Table of minimum direct gaps for crystals with the wurtzite structure

For 9 crystals with the wurtzite structure, the table gives the minimum direct gaps as calculated with RPBE in GPAW. The structures entering these calculations are those obtained earlier by relaxation with PBEsol. The mean atomic mass requires no calculation of the crystal. It follows from the formula alone.

```
crystal  mean atomic mass (u)  minimum direct gap (eV)
BN                       12.4                      8.4
SiC                      20.0                      4.0
AlN                      20.5                      4.2
LiCl                     21.2                      6.4
CuCl                     49.5                      0.6
AlAs                     51.0                      1.9
AgCl                     71.7                      1.4
CdSe                     95.7                      0.8
ZnTe                     96.5                      1.5
```

With 8.4 eV, BN has the largest minimum direct gap of all, while the minimum direct gap of CuCl, 0.6 eV, is the smallest in the table. On the whole, a larger minimum direct gap goes with a lower mean atomic mass. The tendency does not hold for ZnTe and CuCl. Although ZnTe has a larger minimum direct gap (1.5 eV, compared with 0.6 eV), its mean atomic mass is higher: 96.5 u against 49.5 u.